# Crystals that contain vanadium: mean nearest-neighbour distance and formation energy

The table lists mean nearest-neighbour distance and formation energy for 12 crystals that contain vanadium, calculated with BLYP in VASP 6.6.1.

```
crystal           mean nearest-neighbour distance (Å)  formation energy (eV/atom)
VRh (CsCl type)                                 2.677                       −0.21
V4N (Pm-3m)                                     2.152                       −0.42
V3Ir (Pm-3n)                                    2.494                       −0.51
VRu (CsCl type)                                 2.638                       −0.22
VMo7 (P4/mmm)                                   2.752                       −0.06
V3Si (Pm-3n)                                    2.450                       −0.31
V3Co (Pm-3n)                                    2.420                       −0.19
Zr3VC4 (Cmmm)                                   2.281                       −0.78
V3Pt (Pm-3n)                                    2.510                       −0.42
V2CrFe (Heusler)                                2.525                       −0.16
V2FeW (Heusler)                                 2.613                       −0.08
V2FeMo (Heusler)                                2.603                       −0.13
```

- The mean nearest-neighbour distance is largest for VMo7, at 2.752 Å, and smallest for V4N, at 2.152 Å.
- A larger mean nearest-neighbour distance generally goes with a higher formation energy in this set.
- VRh departs from this. Its mean nearest-neighbour distance is larger than that of V2FeMo (2.677 Å against 2.603 Å), yet its formation energy is lower (−0.21 eV/atom against −0.13 eV/atom).